The following table reports calculated values of the density and degree of spin polarisation near the Fermi level for 13 crystals that contain iron, obtained at the PBE+D3(BJ) level in VASP 6.6.1. Only the mean atomic mass is independent of the calculations, being determined by the formula alone.

```
crystal              density (g/cm³)  degree of spin polarisation (%)  mean atomic mass (u)
NbFeS4 (P3m1)                    4.5                               39                  46.2
FeSbS4 (P3m1)                    4.5                               53                  51.0
FeCoO4 (P2/m)                    4.8                               83                  29.8
Sr2FeBr2O2 (I4/mmm)              5.2                               72                  60.4
Fe4TeS3 (P4mm)                   5.6                                7                  55.9
NbFeAs2Cl2 (P-6m2)               5.7                               24                  61.6
TaFeS4 (P3m1)                    5.8                               44                  60.8
Fe4Te3S (Pmm2)                   6.9                                2                  79.8
Fe2TeSe (P4/nmm)                 7.0                               20                  79.6
Fe4Te3Se (Amm2)                  7.2                               23                  85.6
Fe4Te3Se (P4mm)                  7.3                               20                  85.6
NbFeTe3 (P2_1/m)                 7.4                                7                 106.3
FeTe (P4/nmm)                    7.5                               20                  91.7
```

The data suggest that the mean atomic mass is generally lower in crystals whose degree of spin polarisation near the Fermi level is higher. A counterexample is provided by Fe4Te3Se (Amm2), whose degree of spin polarisation near the Fermi level is higher than that of Fe4TeS3 (23 % against 7 %) while its mean atomic mass is higher (85.6 u against 55.9 u).